Calculated values (PBEsol, VASP 6.6.1) of the electron affinity and ionisation energy are listed for 18 sheets that contain zirconium.

\begin{tabular}{lrr}
\hline
crystal & electron affinity (eV) & ionisation energy (eV) \\
\hline
ZrTiSeS2O3 & 4.55 & 4.992 \\
Zr2Hf2TeSe3S4 & 5.30 & 5.323 \\
ZrTe2I2 & 4.34 & 5.329 \\
ZrHf3Se8 & 5.10 & 5.482 \\
Zr4TeSeS6 & 5.25 & 5.503 \\
Zr2Hf2Se5S3 & 5.19 & 5.699 \\
Zr2Hf4Se7S5 & 5.18 & 5.777 \\
ZrHfSn2Se8 & 5.23 & 5.795 \\
ZrHfP2Cl2 & 4.68 & 5.835 \\
ZrSn2Se5S & 5.58 & 5.897 \\
ZrSn3Se8 & 5.77 & 5.963 \\
ZrHfSeS3 & 5.33 & 6.037 \\
ZrHf2SeS5 & 5.21 & 6.043 \\
ZrHf2TiS8 & 5.57 & 6.157 \\
Zr2HfTiS8 & 5.55 & 6.181 \\
ZrTiSnS6 & 5.62 & 6.334 \\
ZrSnO4 & 5.37 & 8.015 \\
ZrTe2O8 & 6.29 & 9.024 \\
\hline
\end{tabular}

ZrTe2O8 has the largest electron affinity in the table, 6.29 eV, and ZrTe2I2 the smallest, 4.34 eV. Crystals with a larger electron affinity mostly have a higher ionisation energy as well. An exception: the electron affinity of Zr2Hf2TeSe3S4 is larger than that of ZrHfP2Cl2 (5.30 eV against 4.68 eV), but its ionisation energy is lower (5.323 eV against 5.835 eV). ZrHfSeS3 and ZrSnO4 have nearly the same electron affinity (5.33 eV and 5.37 eV) but clearly different ionisation energies: 6.037 eV and 8.015 eV.